For 13 point defects in crystals that contain carbon, we calculated the maximum atomic spin moment and maximum gap near the Fermi level with r2SCAN, using VASP, and collect the results here.

| crystal | crystal structure | defect | max. spin moment of an atom (μB) | max. gap near the Fermi level (eV) |
|---|---|---|---|---|
| CaZnC2O6 | R-3 | Al-doped, cell of 40 atoms | 0.2 | 4.297 |
| SiC | wurtzite | 6.25% Au | 0.6 | 1.567 |
| CoCO3 | R-3c | 25% B | 2.9 | 0.982 |
| Na2MgC2O6 | R-3 | P-doped, cell of 44 atoms | 0.4 | 1.994 |
| ZnCO3 | R-3c | C vacancy, cell of 39 atoms | 1.0 | 2.530 |
| SiSnC2 | P-4m2 | Si vacancy, cell of 31 atoms | 0.4 | 0.469 |
| MnCN2 | R-3m | Ge-doped, cell of 32 atoms | 4.5 | 0.726 |
| MgCN2 | R-3m | far pair of Ge dopants, cell of 64 atoms | 0.3 | 1.835 |
| K2CO3 | C2/c | 8.33% B | 0.3 | 4.223 |
| Si4SnC5 | I-4m2 | C vacancy (site 1 of 3), cell of 49 atoms | 0.1 | 1.060 |
| CO2 | P4_12_12 | C vacancy, cell of 23 atoms | 0.7 | 6.082 |
| HfSiC2 | R3m | Nb-doped, +2.25% biaxial strain in the (0001) plane, cell of 28 atoms | 0.2 | 1.482 |
| Na2CO3 | C2/m | 25% B | 0.3 | 4.430 |

The largest maximum atomic spin moment in the table belongs to Ge-doped MnCN2 (4.5 μB), the smallest to the C vacancy in Si4SnC5 (0.1 μB). In this table, maximum gap near the Fermi level and maximum atomic spin moment show no clear relation.